### Calculated outward shift of the neighbours, density of states near the Fermi level, defect formation energy and maximum shift of a host atom of point defects in crystals that contain aluminium

This table gives calculated values of the outward shift of the neighbours, density of states near the Fermi level, defect formation energy and maximum shift of a host atom for 14 point defects in crystals that contain aluminium. The calculations used r2SCAN as implemented in the unnamed plane-wave code.

| crystal | crystal structure | defect | mean outward shift of neighbours (Å) | DOS within 0.4 eV of the Fermi level (states/eV per atom) | defect formation energy (eV) | max. shift of a host atom (Å) |
|---|---|---|---|---|---|---|
| Al2RuB6 | R-3m | B vacancy, cell of 35 atoms | 0.077 | 0.221 | −0.484 | 0.6 |
| Ti6AlSiC4 | P-6m2 | C vacancy (site 2 of 2), cell of 47 atoms | 0.064 | 0.345 | 2.646 | 0.1 |
| Al4CoCu2Ir | Cmm2 | Al-on-Co antisite, cell of 32 atoms | 0.052 | 0.264 | 2.965 | 0.2 |
| Al7Ni | C2/m | Ni vacancy, cell of 31 atoms | 0.040 | 0.379 | 0.733 | 0.1 |
| Al2CuIr | Cmme | Cu-on-Ir antisite, cell of 32 atoms | 0.002 | 0.183 | 3.064 | 0.1 |
| Al5Co4Pt | P4/mmm | Co-on-Al antisite (site 3 of 3), cell of 40 atoms | −0.015 | 0.362 | 1.339 | 0.1 |
| Sr4AlMoO8 | Cmmm | O vacancy (next to 1 Mo), cell of 27 atoms | −0.036 | 0.167 | 5.791 | 0.1 |
| Mg2AlIn | P2/m | Al-on-Mg antisite (next to 4 Al, 2 In and 6 Mg), cell of 32 atoms | −0.043 | 0.371 | 0.292 | 0.1 |
| AlNi | R-3m | Ni-on-Al antisite, +1.6% biaxial strain in the (0001) plane, cell of 32 atoms | −0.048 | 0.515 | 1.526 | 0.1 |
| Al8CoCuRu2 | P4/mmm | Ru vacancy (next to 8 Al and 2 Co), cell of 23 atoms | −0.058 | 0.362 | 2.926 | 0.1 |
| TaAlCu2 | P4/mmm | Al vacancy, cell of 31 atoms | −0.067 | 0.520 | 2.048 | 0.1 |
| TiAl5Co | P4/mmm | Co-on-Al antisite (11-fold site), cell of 28 atoms | −0.081 | 0.441 | 0.843 | 0.3 |
| Al3Ni | Cmmm | Al vacancy (next to 8 Al and 4 Ni), cell of 47 atoms | −0.158 | 0.381 | 0.714 | 1.5 |
| La2MgZn3Al4 | P-4m2 | Al vacancy (site 3 of 3), cell of 29 atoms | −0.162 | 0.396 | 1.008 | 0.5 |

The density of states near the Fermi level ranges from 0.167 states/eV per atom for the O vacancy in Sr4AlMoO8 to 0.520 states/eV per atom for the Al vacancy in TaAlCu2. The density of states near the Fermi level and the outward shift of the neighbours broadly move in opposite directions: where the density of states near the Fermi level is higher, the outward shift of the neighbours is mostly smaller. One counterexample is the C vacancy in Ti6AlSiC4, whose density of states near the Fermi level of 0.345 states/eV per atom is higher than that of the O vacancy in Sr4AlMoO8 (0.167 states/eV per atom), although its outward shift of the neighbours, 0.064 Å, is larger than the −0.036 Å of the O vacancy in Sr4AlMoO8. For the Ni vacancy in Al7Ni the density of states near the Fermi level is 0.379 states/eV per atom and for the Al vacancy in Al3Ni it is 0.381 states/eV per atom, almost the same. Their outward shift of the neighbours, at 0.040 Å and −0.158 Å, is clearly different. Of the crystals listed, 3 contain nickel. Their mean density of states near the Fermi level is 0.425 states/eV per atom, while that of the others is 0.330 states/eV per atom. These are neutral defects, and the stated energies correspond to exchanging atoms with the pure elements.